Gathered in the table are 11 crystals that contain copper, together with their formation energy and density as calculated with VASP using PBEsol. The mean atomic mass requires no calculation, since it is fixed by the formula of each crystal.

```
crystal        structure  formation energy (eV/atom)  density (g/cm³)  mean atomic mass (u)
Na3CuO3         P4_2/mnm                     -1.1797              3.2                 25.79
SrCuSnO4            I4mm                     -1.5833              6.3                 47.70
NaCuSe            P4/nmm                     -0.5916              5.0                 55.17
In2CuS4           spinel                     -0.4488              4.9                 60.20
LaTa2CuO7          I-4m2                     -2.7119              7.9                 61.49
Ga2InCu3Se3S3       P31m                     -0.4033              5.1                 64.83
AlCu2Ag             P3m1                     -0.0832              8.0                 65.49
Cu2HgSiTeSeS2         Cm                     -0.2823              6.0                 78.31
CoCuAgSn            Pmmm                      0.1137             10.0                 87.26
Al2CuAgTe4          Ama2                     -0.2319              5.3                 91.97
Al2Cu2Au3Sn2        P3m1                     -0.1385             10.3                112.15
```

LaTa2CuO7 has the lowest formation energy in the table, -2.7119 eV/atom, whereas that of CoCuAgSn, 0.1137 eV/atom, is the highest. On the whole, the mean atomic mass and the formation energy rise together: where the mean atomic mass is higher, the formation energy is usually higher too. One pair that goes against it is LaTa2CuO7 and Na3CuO3. Although LaTa2CuO7 has the higher mean atomic mass, 61.49 u compared with 25.79 u, its formation energy of -2.7119 eV/atom is lower than the -1.1797 eV/atom of Na3CuO3. Those 3 crystals in the table that contain oxygen show a mean formation energy of -1.8250 eV/atom, the rest one of -0.2582 eV/atom.